## Density, volume per atom and band gap of crystals of space group Cmcm that contain mercury

Below are calculated density, volume per atom and band gap for 9 crystals of space group Cmcm that contain mercury. Method: PBEsol, program: VASP. The mean atomic mass is simply taken from each formula and isn't part of the calculated results.

| crystal | mean atomic mass (u) | density (g/cm³) | volume per atom (Å³) | band gap (eV) |
|---|---|---|---|---|
| SrHg | 144 | 7.5 | 32.003 | 0.0 |
| Hg2PbP2 | 134 | 9.6 | 23.193 | 0.0 |
| CuHg2P | 124 | 10.9 | 18.894 | 0.0 |
| NaHg | 112 | 7.5 | 24.616 | 0.0 |
| CsYHgSe3 | 110 | 6.0 | 30.507 | 1.4 |
| HgPbO3 | 91 | 10.7 | 14.191 | 0.0 |
| CsYHgS3 | 86 | 5.2 | 27.651 | 2.0 |
| RbKHgO2 | 71 | 5.2 | 22.677 | 2.1 |
| MgHgHF3 | 47 | 5.9 | 13.241 | 2.8 |

CsYHgSe3 and MgHgHF3 are close in density, 6.0 g/cm³ against 5.9 g/cm³. In band gap they sit well apart, 1.4 eV against 2.8 eV. There is a rough inverse trend. A higher density usually comes with a smaller band gap. Compare MgHgHF3 and CsYHgS3: MgHgHF3 has a density of 5.9 g/cm³ and CsYHgS3 one of 5.2 g/cm³, so MgHgHF3 has the higher density. Its band gap is larger, though: 2.8 eV for MgHgHF3, 2.0 eV for CsYHgS3.